Consider the following 12 sheets that contain selenium. Their electron affinity and ionisation energy were calculated using Quantum ESPRESSO at the LDA level, and the results are given in the table. It should be borne in mind that the atomic positions and cell shapes come from a prior relaxation with PBE+D3(BJ).

```
crystal,form,electron affinity (eV),ionisation energy (eV)
SnSeS,3 layers,5.60,6.200
SnSe2,4 layers,5.64,6.063
InSe,3 layers,5.05,5.696
HfSe2,3 layers,5.35,5.666
GaSe,3 layers,4.50,5.524
Sb2Se3,3 layers,5.27,5.363
As2Se3,single layer,4.66,5.356
Sc2Te2Se,single layer,5.25,5.311
Sb2Te2Se,single layer,4.53,5.144
WSe2,4 layers,4.12,5.085
MoTeSe,2 layers,4.23,5.070
MoSeS,2 layers,3.98,4.819
```

As a general tendency, where the ionisation energy is higher, the electron affinity is larger too. Compare GaSe with Sc2Te2Se. The ionisation energy of GaSe is higher (5.524 eV against 5.311 eV), while its electron affinity is smaller (4.50 eV against 5.25 eV).

A further case runs against the trend. For InSe the ionisation energy is 5.696 eV and for Sb2Se3 it is 5.363 eV, so InSe has the higher ionisation energy. Even so, the electron affinity of InSe, 5.05 eV, is smaller than the 5.27 eV of Sb2Se3. No crystal in the table exceeds the electron affinity of SnSe2, which is 5.64 eV, and none falls below that of MoSeS, which is 3.98 eV.